Calculations with MEAM in LAMMPS gave the density and volume per atom of 10 crystals that contain platinum, which are collected in this table. No calculation was needed for the mean atomic mass, which followed from the formula.

| crystal | structure | density (g/cm³) | volume per atom (Å³) | mean atomic mass (u) |
|---|---|---|---|---|
| Ni6Pt | C2/m | 11.196 | 11.60 | 78 |
| Ni5Pt | P2/m | 11.522 | 11.73 | 81 |
| Ni3Pt2 | C2/m | 14.909 | 12.61 | 113 |
| NiPt | CsCl type | 16.474 | 12.79 | 127 |
| Cu2Pt | P2_1/m | 13.623 | 13.09 | 107 |
| NiPt | WC type | 15.930 | 13.23 | 127 |
| NiPt | P3m1 | 15.913 | 13.24 | 127 |
| FePt3 | P4/mmm | 18.743 | 14.20 | 160 |
| CuPt3 | Cu3Au type | 18.736 | 14.38 | 162 |
| TiPt3 | Cu3Au type | 17.140 | 15.33 | 158 |

- Crystals with a higher mean atomic mass mostly had a larger volume per atom as well.
- One counterexample was Ni3Pt2, whose mean atomic mass of 113 u was higher than that of Cu2Pt, at 107 u. Its volume per atom, 12.61 Å³, was nevertheless smaller than the 13.09 Å³ found for Cu2Pt.
- Of the crystals in the table, 6 contain nickel. Their volume per atom averaged 12.53 Å³, whereas the others averaged 14.25 Å³.